Calculated maximum gap near the Fermi level and defect formation energy of point defects in crystals that contain sulfur

This page collects maximum gap near the Fermi level and defect formation energy for 8 point defects in crystals that contain sulfur. All values come from PBE+D3(BJ) calculations in Quantum ESPRESSO.

| crystal | crystal structure | defect | max. gap near the Fermi level (eV) | defect formation energy (eV) |
|---|---|---|---|---|
| In4Te2SeS | P3m1 | Te vacancy (site 1 of 2), cell of 31 atoms | 0.28 | 1.774 |
| Ga4Se3S | Imm2 | Se vacancy (site 1 of 3), cell of 31 atoms | 0.31 | 2.910 |
| SnSeS | P3m1 | S vacancy (site 2 of 4), cell of 35 atoms | 0.39 | 1.413 |
| Sb4Te5S | P1 | Sb vacancy (site 1 of 4), cell of 29 atoms | 0.43 | 1.535 |
| In4TeSeS2 | P3m1 | Te vacancy, cell of 31 atoms | 0.49 | 1.228 |
| CuBiSCl2 | Cmcm | Bi interstitial, cell of 31 atoms | 0.64 | 3.191 |
| Sn4Se3S5 | Pm | Se-on-Sn antisite (site 3 of 4), cell of 24 atoms | 0.66 | 1.824 |
| Be3CS | P3m1 | O interstitial, −1.2% biaxial strain in the (0001) plane, cell of 36 atoms | 1.88 | −1.434 |

The table places the O interstitial in Be3CS at one end of the maximum gap near the Fermi level range, with 1.88 eV, and the Te vacancy in In4Te2SeS at the other, with 0.28 eV. Across the table, maximum gap near the Fermi level and defect formation energy vary without a clear pattern between them. A mean maximum gap near the Fermi level of 0.43 eV holds for the 5 crystals that contain selenium, against 0.98 eV for the remaining ones. The defect energies assume neutral defects and atoms exchanged with the pure elements.